**Values of densities of states near the Fermi level across crystals of space group Pm**

Using FLEUR at the LDA level, we calculated the densities of states near the Fermi level of 11 crystals of space group Pm. The table summarizes the results. These calculations start from structures relaxed with PBEsol. The column of mean atomic mass is derived from the formula alone.

| crystal | mean atomic mass (u) | DOS within 0.2 eV of the Fermi level (states/eV per atom) |
|---|---|---|
| Ni3Pt3SiGe2 | 104 | 0.259 |
| InAg7AuPb | 127 | 0.302 |
| Ni2Pt2Si3Ge | 83 | 0.340 |
| HfTiW2Si4 | 88 | 0.352 |
| Ni3WSi3Ge | 65 | 0.412 |
| FeCoNi2B4 | 34 | 0.426 |
| ZrNiPd2Ge4 | 82 | 0.485 |
| Ni3Cu3Sn2 | 76 | 0.486 |
| CoNi2PdB4 | 41 | 0.521 |
| ZrNb2IrSi4 | 73 | 0.568 |
| Ti3PtSi4 | 56 | 0.640 |

Among these crystals, the density of states near the Fermi level of Ti3PtSi4 is highest, at 0.640 states/eV per atom. That of Ni3Pt3SiGe2 is lowest, at 0.259 states/eV per atom. In most cases, the density of states near the Fermi level is lower where the mean atomic mass is higher. The trend does not hold for ZrNb2IrSi4 and FeCoNi2B4. Although the mean atomic mass of ZrNb2IrSi4 is higher (73 u versus 34 u), its density of states near the Fermi level, 0.568 states/eV per atom, is higher than that of FeCoNi2B4, 0.426 states/eV per atom.